## Point defects in crystals that contain lithium and their maximum gap near the Fermi level and maximum atomic spin moment

The maximum gap near the Fermi level and maximum atomic spin moment given here for 7 point defects in crystals that contain lithium are calculated values, obtained with PBE in GPAW 26.7.0. Before the present calculations, all structures had been relaxed using PBEsol.

```
crystal	crystal structure	defect	max. gap near the Fermi level (eV)	max. spin moment of an atom (μB)
K3Li3AsP	R3m	Sn-doped, cell of 32 atoms	0.498	0.2
LiAlS2	R3m	Sn-doped, cell of 28 atoms	1.127	0.2
LiNbF6	R-3	Cu interstitial, −2% biaxial strain in the (0001) plane, cell of 33 atoms	1.264	0.2
Li3VO4	Pmn2_1	Cu interstitial, cell of 33 atoms	1.873	0.3
LiTaO3	R3c	16.7% N	1.882	0.3
Li2ZnGeO4	Pc	12.5% N	1.971	0.3
LiBr	rock salt	Te-doped, cell of 32 atoms	3.898	0.3
```

Crystals with a larger maximum atomic spin moment tend to have a larger maximum gap near the Fermi level as well.